## Table of calculated ionisation energy, electron affinity and band gap for films that contain magnesium

The table lists the calculated ionisation energy, electron affinity and band gap of 17 films that contain magnesium. All values were obtained with HSE06@PBE in GPAW 26.7.0. All calculations were performed on structures previously relaxed with r2SCAN.

| crystal | crystal structure | film | ionisation energy (eV) | electron affinity (eV) | band gap (eV) |
|---|---|---|---|---|---|
| MgSe(001) | rock salt | 13.6 Å | 5.85 | 3.135 | 2.71 |
| MgZn4S5(100) | Imm2 | 7.6 Å | 6.95 | 3.170 | 3.78 |
| MgS(10-10) | wurtzite | 7.0 Å | 7.17 | 2.809 | 4.36 |
| MgSiO3(0001) | R-3 | 13.7 Å | 6.29 | 0.880 | 5.41 |
| MgCdS2(11-20) | R-3m | 15.2 Å | 5.79 | 3.953 | 1.84 |
| Mg2Zn4Te3S3(010) | Cm | 18.5 Å | 5.76 | 3.598 | 2.17 |
| MgSnAs2(110) | I-42d | 6.5 Å | 5.51 | 4.436 | 1.07 |
| Mg2PCl(11-20) | P-6m2 | 9.0 Å | 5.54 | 2.881 | 2.66 |
| MgCd2C3N6(010) | C2/m | 10.3 Å | 5.74 | 2.356 | 3.39 |
| MgTe(10-10) | wurtzite | 4.0 Å | 6.32 | 2.650 | 3.67 |
| Mg2SeS(100) | Pmmn | 3.8 Å | 6.05 | 3.155 | 2.90 |
| MgHgTe2(11-20) | R3m | 4.6 Å | 5.90 | 3.262 | 2.64 |
| MgZnTe2(11-20) | R3m | 4.4 Å | 6.18 | 2.774 | 3.41 |
| MgC2(001) | I4/mmm | 14.1 Å | 7.62 | 4.282 | 3.34 |
| MgSiN2(010) | Pna2_1 | 16.2 Å | 6.38 | 2.015 | 4.37 |
| MgZn2O3(010) | Imm2 | 14.5 Å | 7.60 | 4.224 | 3.37 |
| Mg3P2(111) | Pn-3m | 6.9 Å | 4.61 | 2.502 | 2.11 |

The band gap is largest for MgSiO3(0001) (5.41 eV) and smallest for MgSnAs2(110) (1.07 eV). The ionisation energies and band gaps in the table are broadly correlated: crystals with a higher ionisation energy mostly show a larger band gap. Counter to this tendency, the band gap of MgC2(001) (3.34 eV) is smaller than that of MgSiO3(0001) (5.41 eV), even though the ionisation energy of MgC2(001) is higher (7.62 eV vs 6.29 eV).